### Calculated change in volume per atom, substitution energy and distance to the site's neighbours of tin-doped crystals

We report the change in volume per atom, substitution energy and distance to the site's neighbours of 8 tin-doped crystals. Every value results from a calculation with PET-OMat-S+D3(BJ) in UPET.

```
crystal	crystal structure	defect	change in volume (%)	substitution energy (eV)	mean distance to neighbours (Å)
CaAl2O4	P2_1/m	Sn-doped, cell of 28 atoms	5.3	6.1	2.16
Co4Si3Ge	R3	Sn-doped, cell of 32 atoms	2.0	1.3	2.63
WTeSe	P6_3mc	Sn-doped, −1.5% biaxial strain in the (0001) plane, cell of 24 atoms	1.9	3.1	2.80
AlInP2	Cm	Sn-doped, cell of 32 atoms	1.4	1.3	2.52
Ga2SeS	P-6m2	Sn-doped, cell of 32 atoms	0.9	0.9	2.61
In2TeSe	P6_3mc	Sn-doped, cell of 32 atoms	0.3	0.7	2.76
Sb2Te3	R-3m	Sn-doped, −1% biaxial strain in the (0001) plane, cell of 35 atoms	0.0	-0.5	3.09
Sb2TeSeS	R3m	Sn-doped, cell of 35 atoms	-0.8	-0.4	2.77
```

Of all entries, Sn-doped CaAl2O4 shows the largest change in volume per atom, at 5.3 %, while Sn-doped Sb2TeSeS shows the smallest change in volume per atom, at -0.8 %. A larger change in volume per atom mostly goes with a higher substitution energy in this set. Sn-doped Co4Si3Ge and Sn-doped WTeSe illustrate a departure: the change in volume per atom is 2.0 % for Sn-doped Co4Si3Ge and 1.9 % for Sn-doped WTeSe, but the substitution energy of Sn-doped Co4Si3Ge (1.3 eV) is lower than that of Sn-doped WTeSe (3.1 eV). We treat the defects as neutral and take the pure elements as the source and sink of the exchanged atoms.